The table below lists the degree of spin polarisation near the Fermi level and maximum atomic spin moment of 11 crystals that contain cobalt, calculated with PBE in FLEUR.

```
crystal,degree of spin polarisation (%),max. spin moment of an atom (μB)
Al5Co4Ni (P4/m),29.50,0.28
Na2CoNiO4 (P-3m1),82.41,0.80
Co2Mo (cubic Laves),38.17,0.86
TmCo2Si2 (I4/mmm),82.25,1.38
InCoAgPd (P3m1),52.60,1.55
In2Co3 (P-3m1),56.44,1.91
CoNiPdPt (Cmmm),62.19,1.99
Fe2Co7Pt (P3m1),66.93,2.57
FeCoNi2 (P4mm),64.38,2.64
FeCo4Ni3 (P-4m2),68.38,2.73
Fe2CoNi3Pd2 (Pmm2),57.94,3.07
```

In this table, the degree of spin polarisation near the Fermi level and the maximum atomic spin moment show no clear relation to each other.